**Comparison of point defects in crystals that contain tantalum by gap between filled and empty levels, maximum atomic spin moment and substitution energy**

The table below lists the gap between filled and empty levels, maximum atomic spin moment and substitution energy of 10 point defects in crystals that contain tantalum. All values were calculated with PBEsol in the unnamed code.

| crystal | crystal structure | defect | gap between filled and empty levels (eV) | max. spin moment of an atom (μB) | substitution energy (eV) |
|---|---|---|---|---|---|
| TaNO | C2/m | Pb-doped, cell of 48 atoms | 0.000 | 0.2 | 8.3 |
| LaTaO4 | Cmc2_1 | Ba-doped, cell of 24 atoms | 0.000 | 0.3 | 3.8 |
| TaInO4 | P2/c | Ge-doped, cell of 24 atoms | 0.000 | 0.3 | 6.7 |
| Y2TaNbO8 | C2 | Br-doped, cell of 24 atoms | 0.371 | 0.3 | 5.5 |
| Ca2Ta2O7 | Fd-3m | P-doped, cell of 44 atoms | 0.000 | 0.4 | 8.1 |
| Sr2TaGaO6 | I4/m | N-doped, cell of 30 atoms | 0.000 | 0.5 | 5.2 |
| ScTaO4 | P2/c | Mo-doped, cell of 24 atoms | 0.016 | 0.5 | 4.0 |
| MgTa2O6 | P4_2/mnm | Cu-doped, cell of 36 atoms | 0.208 | 0.6 | 5.4 |
| Ta2VO6 | P4_2/mnm | Nb-doped, cell of 36 atoms | 0.000 | 1.9 | 0.4 |
| GdTaO4 | C2/c | F-doped, cell of 24 atoms | 0.000 | 6.8 | 1.3 |

The substitution energy mostly runs against the maximum atomic spin moment. Crystals whose maximum atomic spin moment is larger generally show a lower substitution energy. Compare Cu-doped MgTa2O6 with Ba-doped LaTaO4. The maximum atomic spin moment is 0.6 μB for Cu-doped MgTa2O6 and 0.3 μB for Ba-doped LaTaO4, so Cu-doped MgTa2O6 has the larger maximum atomic spin moment. Even so, its substitution energy is higher: 5.4 eV against 3.8 eV. All defects here carry no charge. Their energies refer to atoms exchanged with the pure elements.